This section reports calculated change in volume per atom and substitution energy for 7 vanadium-doped crystals. All values come from PBEsol calculations carried out in Quantum ESPRESSO.

```
crystal    crystal structure                     defect  change in volume (%)  substitution energy (eV)
W3MoO12                   P4  V-doped, cell of 32 atoms                   1.1                     1.907
ZrTi5                  P-6m2  V-doped, cell of 24 atoms                  -2.2                     0.440
Ba2HfTiO6              Fm-3m  V-doped, cell of 40 atoms                  -0.6                     2.542
MoN                 P6_3/mmc  V-doped, cell of 32 atoms                  -1.0                    -1.828
TiAu2                 I4/mmm  V-doped, cell of 27 atoms                  -0.3                     1.378
TiTaC2                  R-3m  V-doped, cell of 28 atoms                  -1.4                     0.668
WMoO6                   P4mm  V-doped, cell of 32 atoms                  -0.6                     1.589
```

As a rule, though not without exceptions, the crystals with a higher substitution energy are also those with a larger change in volume per atom. V-doped Ba2HfTiO6 and V-doped TiAu2 illustrate an exception: the substitution energy of V-doped Ba2HfTiO6 (2.542 eV) is higher than that of V-doped TiAu2 (1.378 eV), but the change in volume per atom of V-doped Ba2HfTiO6 (-0.6 %) is smaller than that of V-doped TiAu2 (-0.3 %). At 1.1 %, the change in volume per atom of V-doped W3MoO12 exceeds that of every other entry, and at -2.2 %, the change in volume per atom of V-doped ZrTi5 is below all the rest. The defects considered carry no charge. Their energies assume that atoms are exchanged with the pure elements.